### A table of minimum optical phonon frequency and density for crystals of space group Imm2

The table lists minimum optical phonon frequency and density for 11 crystals of space group Imm2. All values were obtained from PET-OMat-S+D3(BJ) calculations in UPET 0.3.1.

| crystal | min. optical phonon at Γ (cm⁻¹) | density (g/cm³) |
|---|---|---|
| LuScAlN3 | -161.20 | 7.3 |
| YScInN3 | 123.58 | 6.3 |
| AlGa4In2N7 | 72.88 | 6.0 |
| WMo3S8 | 26.28 | 5.7 |
| AlGa4In2Sb7 | 30.43 | 5.4 |
| AlGa4In2As7 | 38.25 | 5.1 |
| Al2In5As6P | 36.63 | 5.0 |
| Zn2BeSe2S | 64.57 | 4.7 |
| AlGa4In2P7 | 48.91 | 4.1 |
| B3AsP2 | 220.99 | 3.9 |
| CsRbIn2BrCl5 | -33.03 | 3.5 |

With 220.99 cm⁻¹, the minimum optical phonon frequency of B3AsP2 is the highest in the set. At the other end, LuScAlN3 has -161.20 cm⁻¹. In this set, density and minimum optical phonon frequency appear unrelated. Crystals that contain phosphorus (3 in total) have a mean minimum optical phonon frequency of 102.18 cm⁻¹, against 20.22 cm⁻¹ for the others. Any negative frequency in this table represents an imaginary phonon mode. Such modes indicate that the structure is unstable in its present form. As with any such calculation, the results leave open whether all of these crystals can be made. Several exist only on paper.